### Crystals that contain sodium: effective electron mass and band gap

Listed are 6 crystals that contain sodium and their effective electron mass and band gap. The calculations used WC and were carried out in SIESTA 5.4.2. The structures were relaxed with a different method, PBE, before these calculations. The mean atomic mass comes from the formula alone, not from the calculations.

```
crystal,structure,mean atomic mass (u),electron mass (mₑ),band gap (eV)
Na2YAuCl6,Fm-3m,54.46,0.373,2.1
NaLiAl2O4,Pc,18.49,0.437,4.0
Na2CO3,P6_3/mmc,17.66,0.616,3.2
Na6AgAuO4,Cmmm,42.23,0.915,1.7
Na12CuAgAu2O8,Amm2,40.38,0.941,1.4
Na6CuAuO4,Cmmm,38.54,0.957,1.5
```

At one end of the effective electron mass column stands Na6CuAuO4 with 0.957 mₑ. At the other end stands Na2YAuCl6 with 0.373 mₑ. Crystals with a larger band gap tend to have a smaller effective electron mass. NaLiAl2O4 and Na2YAuCl6 go against this. Although NaLiAl2O4 has the larger band gap of the two (4.0 eV and 2.1 eV), its effective electron mass of 0.437 mₑ is larger than the 0.373 mₑ of Na2YAuCl6. Calculations of this kind do not show whether all of these crystals can be made. Some of them exist only on paper.